Calculated density of states near the Fermi level and defect formation energy for point defects in crystals that contain germanium

We calculated the density of states near the Fermi level and defect formation energy of 9 point defects in crystals that contain germanium with PBEsol. The runs were done in VASP. The table below collects the results.

```
crystal      crystal structure                                                defect  DOS within 0.4 eV of the Fermi level (states/eV per atom)  defect formation energy (eV)
Si4Ge3Sn2C3               P3m1     Sn-on-Si antisite (site 1 of 4), cell of 36 atoms                                                      0.133                           0.9
HfTiSiGe                    Pm  Hf vacancy (next to 3 Ge and 4 Si), cell of 31 atoms                                                      0.455                           2.8
Si2GeC                    P3m1                     Cu interstitial, cell of 33 atoms                                                      0.172                           1.6
Si4GeC                    Imm2            Si vacancy (site 1 of 4), cell of 29 atoms                                                      0.072                           0.8
Na6GeSe                  P-6m2            Na vacancy (3-fold site), cell of 23 atoms                                                      0.222                          -0.4
Ge3Sn                   P6_3mc  Ge vacancy (next to 3 Ge and 1 Sn), cell of 31 atoms                                                      0.241                           1.6
Ge2Se3S                      –     Se vacancy (site 1 of 3), sheet, cell of 35 atoms                                                      0.220                           0.2
NbMoGe4                 Pmc2_1                          Mo vacancy, cell of 23 atoms                                                      0.433                           2.5
GeSn               zinc blende                          Sn vacancy, cell of 31 atoms                                                      0.297                           2.5
```

- A higher density of states near the Fermi level usually goes with a higher defect formation energy in this set.
- The Na vacancy in Na6GeSe and the Sn-on-Si antisite in Si4Ge3Sn2C3 form an exception. The Na vacancy in Na6GeSe leads in density of states near the Fermi level, with 0.222 states/eV per atom against 0.133 states/eV per atom. Its defect formation energy is lower nonetheless, with -0.4 eV against 0.9 eV.
- The density of states near the Fermi level reaches its maximum of 0.455 states/eV per atom for the Hf vacancy in HfTiSiGe. Its minimum, 0.072 states/eV per atom, belongs to the Si vacancy in Si4GeC.

All defects are neutral, and their energies are given for exchange of atoms with the pure elements.